The table below lists the volume per atom and band gap of 11 crystals that contain caesium, all of which I calculated with r2SCAN in VASP.

```
crystal                    volume per atom (Å³)  band gap (eV)
CsZnH3 (cubic perovskite)                  13.7          0.000
Cs2TaNbO6 (Pmm2)                           18.1          2.350
Cs2CrF6 (Fm-3m)                            19.7          0.000
CsGa7 (R-3m)                               23.0          0.000
Cs2HgO2 (I4/mmm)                           28.6          2.537
Cs4PdPtC4 (P-3m1)                          29.5          1.601
Cs2AuPBr6 (P4/mmm)                         31.9          0.000
CsMgBr3 (P6_3/mmc)                         33.2          4.938
CsLaAs (Imm2)                              36.5          0.000
CsAu (CsCl type)                           39.2          1.309
Cs5Sr2Bi3 (I4/mmm)                         51.4          0.284
```

The band gap and the volume per atom do not seem to be related in any clear way here.